The table lists the shear modulus and band gap of 9 crystals of space group Pm-3m, calculated with PBEsol in VASP.

```json
[
  {"crystal": "Na8SeO3", "shear modulus (GPa)": 20.7, "band gap (eV)": 1.564},
  {"crystal": "RbNa3F4", "shear modulus (GPa)": 21.8, "band gap (eV)": 4.679},
  {"crystal": "Ba4Se3S", "shear modulus (GPa)": 23.6, "band gap (eV)": 1.877},
  {"crystal": "Al4As3P", "shear modulus (GPa)": 32.0, "band gap (eV)": 0.000},
  {"crystal": "Ca3ZnS4", "shear modulus (GPa)": 39.9, "band gap (eV)": 0.000},
  {"crystal": "Y3AlP4", "shear modulus (GPa)": 52.9, "band gap (eV)": 0.000},
  {"crystal": "Zn3CuO4", "shear modulus (GPa)": 64.0, "band gap (eV)": 0.000},
  {"crystal": "Mg3H3N", "shear modulus (GPa)": 72.7, "band gap (eV)": 3.128},
  {"crystal": "SrMg3O4", "shear modulus (GPa)": 89.5, "band gap (eV)": 1.984}
]
```

The data give no clear trend of band gap with shear modulus.